Below you will find ionisation energy, mean nearest-neighbour distance, band gap and surface energy of 10 films that contain sodium. The numbers come from PBEsol calculations run in GPAW.

| crystal | crystal structure | film | ionisation energy (eV) | mean nearest-neighbour distance (Å) | band gap (eV) | surface energy (J/m²) |
|---|---|---|---|---|---|---|
| NaNO2(010) | Imm2 | 10.8 Å | 6.21 | 1.5379 | 2.0 | 0.34 |
| NaBS2(010) | P2_1/c | 8.2 Å | 5.14 | 1.9893 | 2.1 | 0.42 |
| Na2CuF4(010) | P2_1/c | 4.6 Å | 5.48 | 2.0008 | 1.2 | 0.33 |
| NaBeAs(11-20) | P6_3/mmc | 3.8 Å | 4.29 | 2.3125 | 1.6 | 0.84 |
| Na3LiS4(11-20) | P-6m2 | 6.5 Å | 4.17 | 2.4008 | 1.2 | 0.39 |
| NaS(11-20) | P6_3/mmc | 11.1 Å | 4.10 | 2.4656 | 1.2 | 0.43 |
| NaLi5P2(11-20) | P3m1 | 4.3 Å | 2.84 | 2.4679 | 0.6 | 0.54 |
| NaZnP(100) | P4/nmm | 10.0 Å | 3.81 | 2.5837 | 0.6 | 0.62 |
| NaAgBrCl(11-20) | R3m | 8.1 Å | 5.58 | 2.6380 | 2.3 | 0.25 |
| NaCl(001) | rock salt | 11.2 Å | 6.72 | 2.7749 | 5.1 | 0.17 |

In most cases a higher ionisation energy goes along with a larger band gap. Compare Na2CuF4(010) with NaBeAs(11-20): Na2CuF4(010) has the higher ionisation energy, 5.48 eV against 4.29 eV, and still its band gap is smaller, 1.2 eV against 1.6 eV.